Table of minimum optical phonon frequency, mean nearest-neighbour distance and maximum zone-centre phonon frequency without LO shift for crystals with the antifluorite structure

Below are minimum optical phonon frequency, mean nearest-neighbour distance and maximum zone-centre phonon frequency without LO shift of 10 crystals with the antifluorite structure. All values were calculated in GPAW 26.7.0 with LDA.

```
crystal  min. optical phonon at Γ (cm⁻¹)  mean nearest-neighbour distance (Å)  max. phonon at Γ, no LO shift (cm⁻¹)
Co2P                              315.73                                2.195                                429.67
Al2Au                             235.08                                2.582                                271.77
Ga2Au                             151.99                                2.615                                159.14
In2Rh                             147.45                                2.695                                174.04
Mg2Si                             262.80                                2.711                                288.15
Zn2Pb                             100.52                                2.772                                125.43
In2Au                             123.02                                2.794                                129.08
Mg2Sn                             196.10                                2.884                                221.03
In2Sn                              93.05                                3.037                                108.81
K2S                               135.14                                3.106                                184.25
```

As the minimum optical phonon frequency rises, the mean nearest-neighbour distance mostly falls. The trend does not hold for Mg2Si and Ga2Au. Mg2Si has the higher minimum optical phonon frequency, 262.80 cm⁻¹ against 151.99 cm⁻¹, but its mean nearest-neighbour distance is larger, 2.711 Å against 2.615 Å. In the series Al2Au 2.582 Å, Ga2Au 2.615 Å, In2Au 2.794 Å, one element moves down its group and the mean nearest-neighbour distance rises at each step.